Calculated Young's modulus, c-axis lattice thermal conductivity at 300 K and elastic constant C11 of 9 crystals of space group P-3m1. Method PBEsol, program VASP. Unlike the other columns, mean atomic mass follows directly from the formula.

```
crystal     mean atomic mass (u)  Young's modulus (GPa)  c-axis lattice thermal conductivity at 300 K (W/(m K))  C11 (GPa)
K2PdC2                     41.73                  43.73                                                      16         39
BaCa2Sb2                   92.20                  44.24                                                       3         56
SrMg2Bi2                  110.84                  58.14                                                       4         70
CaMg2Bi2                  101.33                  59.56                                                       4         73
BaMg2As2                   67.16                  84.84                                                       5         93
Sr2CaO3                    43.89                 157.85                                                       7        180
SrZn2N2                    49.28                 202.39                                                       9        226
Sc2AlN3                    26.49                 381.85                                                      22        450
Sc2Al3InN6                 30.81                 372.36                                                      10        453
```

The highest Young's modulus belongs to Sc2AlN3 at 381.85 GPa, the lowest Young's modulus to K2PdC2 at 43.73 GPa. Where elastic constant C11 is higher, Young's modulus is mostly higher as well. Against the trend, Sc2Al3InN6 has a higher elastic constant C11 than Sc2AlN3, 453 GPa against 450 GPa, while its Young's modulus of 372.36 GPa is lower than the 381.85 GPa of Sc2AlN3. 3 crystals contain nitrogen. Their mean Young's modulus is 318.87 GPa, that of the others 74.73 GPa.